I calculated the density and mean nearest-neighbour distance of 9 crystals that contain tin with SevenNet-l3i5, using SevenNet 0.13.0, and collected the results in the table below. Note on the mean atomic mass: it is derived from the formula, not from the calculations.

```
crystal	structure	density (g/cm³)	mean atomic mass (u)	mean nearest-neighbour distance (Å)
SiGe2SnPb8	I4/mmm	8.525	162	3.084
Ta2Nb4HgSn	Pm	11.556	132	2.719
PdSn	Pnma	9.368	113	2.705
CuAg5Sn2	Pmm2	9.309	105	2.909
Cu3Sn	P6_3/mmc	8.882	77	2.639
NbSnPb2O6	P4/mmm	8.543	72	2.224
BaSnSO2	P4/mmm	5.761	64	2.394
SnGeSiC	R3m	5.207	58	2.075
Ca2ZrSnO6	Pmm2	4.488	39	2.111
```

- Most crystals with a larger mean nearest-neighbour distance also come out with a higher mean atomic mass.
- CuAg5Sn2 has a larger mean nearest-neighbour distance than Ta2Nb4HgSn (2.909 Å against 2.719 Å), yet its mean atomic mass is lower (105 u against 132 u).
- The mean nearest-neighbour distance is largest for SiGe2SnPb8, at 3.084 Å, and smallest for SnGeSiC, at 2.075 Å.